# The formation energy, density and volume per atom of crystals of space group Amm2 from calculation

The table lists the formation energy, density and volume per atom of 9 crystals of space group Amm2, calculated with PBEsol in the unnamed code.

```
crystal     formation energy (eV/atom)  density (g/cm³)  volume per atom (Å³)
Mn3FeCo4B4                      -0.374              8.1                 8.526
Ta3Nb2N5                        -1.335             12.5                10.643
Ni5RhMo2                        -0.101             10.2                11.914
LiMg14Ga                        -0.028              2.0                21.648
ZrNbMo2Si8                      -0.415              5.7                14.640
GaIn3N4                         -0.089              6.8                14.421
AgGaS2                          -0.275              5.3                18.952
Ti5TaO10                        -2.914              5.2                11.512
LiMg14Hf                         0.052              2.5                22.060
```

In general, a higher density went together with a smaller volume per atom, although not in every case. One deviation concerned ZrNbMo2Si8 and Ti5TaO10. Although ZrNbMo2Si8 had the higher density, with 5.7 g/cm³ against 5.2 g/cm³, its volume per atom (14.640 Å³) was larger than that of Ti5TaO10 (11.512 Å³). The higher density of ZrNbMo2Si8 compared with Ti5TaO10, despite its larger volume per atom, followed from its greater mean atomic mass, 50 u against 36 u. Density equals mean atomic mass over volume per atom, so the heavier atoms more than offset the larger volume. Grouping the crystals showed a mean volume per atom of 18.340 Å³ for the 3 that contain gallium, against 13.216 Å³ for all others.